Calculations with PBEsol in VASP 6.6.1 have now been completed for 7 crystals of space group P-6m2 that contain oxygen, and the table presents the resulting formation energy, volume per atom and minimum optical phonon frequency.

```
crystal	formation energy (eV/atom)	volume per atom (Å³)	min. optical phonon at Γ (cm⁻¹)
Co2SO	-0.4795	10.00	153.7
Na2LiSbO4	-1.3621	12.97	103.1
Sc2CuAgO4	-2.3927	13.09	49.9
NaCdCO3F	-1.7145	13.16	-190.1
La2LuScO6	-3.5541	15.31	69.0
CsCdHCO3	-1.1396	15.60	-256.9
SnSiO4	-2.0458	22.42	-116.6
```

Among all entries, the minimum optical phonon frequency is highest for Co2SO, with 153.7 cm⁻¹, and lowest for CsCdHCO3, with -256.9 cm⁻¹. The table shows a tendency for the volume per atom to decrease as the minimum optical phonon frequency increases, though not without exceptions. This does not hold for La2LuScO6 and Sc2CuAgO4. The minimum optical phonon frequency is 69.0 cm⁻¹ for La2LuScO6 and 49.9 cm⁻¹ for Sc2CuAgO4, while the volume per atom is 15.31 Å³ and 13.09 Å³, so the volume per atom of La2LuScO6 is larger.

Where a phonon frequency in the table is listed as negative, the frequency is in fact imaginary. This means that the crystal is not stable in the structure considered.